For 15 crystals of space group Pm that contain oxygen the calculated densities are given below. The calculations used SevenNet-0 and were run in SevenNet. Unlike the other columns, the mean atomic mass is taken from the formula rather than calculated.

```
crystal       mean atomic mass (u)  density (g/cm³)
LiSc2NbO6                       29            3.350
Nb2VPO10                        31            3.572
Li4Zn2SiGeO8                    24            3.691
MgCuO2                          30            3.956
Al3InO6                         29            4.346
Mg2ZnCdTeSO2                    52            4.359
TaNbV2O10                       38            4.712
CaZnCd2O4                       49            5.109
ScAl2InCd2O8                    40            5.384
Zn3CdO4                         47            5.745
La3YO6                          60            6.255
ZrHfGe2O8                       45            6.417
GdY3Ga4O12                      45            6.480
HfSiGe2O8                       40            6.637
YIn3O6                          53            6.784
```

There is a tendency for density and mean atomic mass to go up together, with some exceptions. Compare HfSiGe2O8 and Mg2ZnCdTeSO2: density 6.637 g/cm³ and 4.359 g/cm³, mean atomic mass 40 u and 52 u. Here the crystal with the higher density has the lower mean atomic mass, against the trend. The lower density of Mg2ZnCdTeSO2 compared with HfSiGe2O8 is explained by volume alone. Each atom of Mg2ZnCdTeSO2 occupies 19.91 Å³ on average, against 10.00 Å³ in HfSiGe2O8, and this outweighs its heavier atoms, because density is mean atomic mass over volume per atom.